### Films with (0001) faces: mean nearest-neighbour distance, work function and surface energy

The numbers below are calculated, not measured. They give mean nearest-neighbour distance, work function and surface energy for 10 films with (0001) faces, from PBEsol runs in GPAW.

| crystal | crystal structure | film | mean nearest-neighbour distance (Å) | work function (eV) | surface energy (J/m²) |
|---|---|---|---|---|---|
| ZrCu2P2(0001) | P-3m1 | 6.1 Å | 2.3028 | 4.36 | 0.8 |
| Ag(0001) | hcp | 14.1 Å | 2.8489 | 4.65 | 1.0 |
| YGa3(0001) | P6_3/mmc | 6.8 Å | 2.7827 | 3.60 | 1.1 |
| GaAs(0001) | R-3m | 13.3 Å | 2.4619 | 4.08 | 1.2 |
| Rh2O3(0001) | R-3c | 4.6 Å | 1.9219 | 4.86 | 1.3 |
| Ti(0001) | hcp | 9.2 Å | 2.7120 | 4.55 | 2.2 |
| Rh(0001) | hcp | 4.3 Å | 2.6137 | 5.28 | 2.3 |
| VSi2(0001) | P6_222 | 4.2 Å | 2.4341 | 4.38 | 2.3 |
| TaSi2(0001) | P6_222 | 10.9 Å | 2.5787 | 4.25 | 2.6 |
| Ru(0001) | hcp | 8.5 Å | 2.5682 | 5.12 | 3.0 |

Sorting by mean nearest-neighbour distance doesn't put the surface energies in any clear order.